# Films that contain manganese: maximum atomic spin moment, density of states near the Fermi level and work function

Calculations with BLYP in SIESTA gave the maximum atomic spin moment, density of states near the Fermi level and work function listed here. The table holds 8 films that contain manganese. These calculations start from structures relaxed with PBEsol.

| crystal | crystal structure | film | max. spin moment of an atom (μB) | DOS within 0.2 eV of the Fermi level (states/eV per atom) | work function (eV) |
|---|---|---|---|---|---|
| MnCoSi(100) | Pnma | 5.6 Å | 3.436 | 0.7 | 3.299 |
| MnFe6(100) | C2/m | 8.7 Å | 2.775 | 1.1 | 3.653 |
| MnSi(001) | P2_13 | 8.9 Å | 2.849 | 0.5 | 3.717 |
| V2MnFe(110) | P4/mmm | 8.0 Å | 0.600 | 0.9 | 3.932 |
| MnTe2(001) | Pa-3 | 12.6 Å | 3.413 | 0.9 | 4.067 |
| MnFe3NiPt(110) | P4mm | 3.6 Å | 3.724 | 1.1 | 4.078 |
| Mn2CoNi(110) | P4/mmm | 8.1 Å | 3.456 | 1.1 | 4.091 |
| MnCoNiPd(110) | Pmm2 | 8.5 Å | 3.775 | 0.9 | 4.186 |

MnCoNiPd(110) has the largest work function, at 4.186 eV. MnCoSi(100) has the smallest, at 3.299 eV. Compare maximum atomic spin moment and work function. In most cases, the crystal with the larger maximum atomic spin moment also has the larger work function. Compare MnCoSi(100) with V2MnFe(110). MnCoSi(100) has the larger maximum atomic spin moment: 3.436 μB against 0.600 μB. Its work function is smaller, though: 3.299 eV against 3.932 eV. MnCoSi(100) and MnTe2(001) have nearly the same maximum atomic spin moment: 3.436 μB and 3.413 μB. Their work function differs clearly: 3.299 eV against 4.067 eV.